Density and volume per atom of crystals of space group P4/mmm

Below are density and volume per atom of 13 crystals of space group P4/mmm. The values come from PBE calculations run in the unnamed code. Mean atomic mass is not a calculated result. It follows from the formula.

```
crystal,mean atomic mass (u),density (g/cm³),volume per atom (Å³)
AuPb5,205.5,9.0,37.83
Ca3Si2N,31.7,1.5,35.53
PtTeSe3,111.9,6.7,27.78
Ti2TaSi3,60.2,3.7,27.06
MgSn6N,93.8,6.4,24.19
Cd3SeS2,80.1,5.6,23.85
SiCl,31.8,2.7,19.50
In2GeO3,58.4,5.1,18.91
W3Mo,161.9,16.7,16.05
Cu5Sn,72.7,8.6,14.12
Ru2Si2N,54.5,6.5,13.92
Al4Ni3Pd,48.8,6.4,12.76
AlCo,43.0,6.1,11.64
```

At the top of the density range is W3Mo with 16.7 g/cm³. At the bottom is Ca3Si2N with 1.5 g/cm³. Crystals with a higher density mostly have a higher mean atomic mass as well. Ru2Si2N and Cd3SeS2 break the pattern. Density: 6.5 g/cm³ for Ru2Si2N, 5.6 g/cm³ for Cd3SeS2. Mean atomic mass: 54.5 u for Ru2Si2N, 80.1 u for Cd3SeS2, so the mean atomic mass of Ru2Si2N is lower. Why Cd3SeS2 is less dense than Ru2Si2N even with heavier atoms: each atom of Cd3SeS2 has 23.85 Å³, each atom of Ru2Si2N only 13.92 Å³. As density is mean atomic mass over volume per atom, that accounts for it. Averaged over the 4 crystals that contain silicon, density is 3.6 g/cm³. Over the remaining crystals it is 7.8 g/cm³.

With PBE, volumes usually come out slightly above measured values, and densities slightly below.